The table lists minimum direct gap, density and volume per atom for 7 crystals that contain strontium, calculated at the LAK level with VASP.

| crystal | minimum direct gap (eV) | density (g/cm³) | volume per atom (Å³) |
|---|---|---|---|
| SrHfO3 (Imma) | 4.854 | 7.54 | 13.838 |
| SrSb2O6 (P-31m) | 4.059 | 5.38 | 14.661 |
| SrMgS2 (R-3m) | 4.210 | 3.24 | 22.576 |
| CsSrH3 (cubic perovskite) | 3.340 | 3.21 | 23.148 |
| Sr2TeS (R-3m) | 2.800 | 4.19 | 33.162 |
| SrIBr (P4/nmm) | 3.548 | 4.14 | 39.374 |
| SrCaAsI (Pmm2) | 1.482 | 3.02 | 45.347 |

Crystals with a larger volume per atom mostly have a smaller minimum direct gap. Counter to this, the minimum direct gap of SrMgS2 (4.210 eV) is larger than that of SrSb2O6 (4.059 eV), although SrMgS2 has the larger volume per atom (22.576 Å³ against 14.661 Å³). The minimum direct gap is largest for SrHfO3, at 4.854 eV, and smallest for SrCaAsI, at 1.482 eV.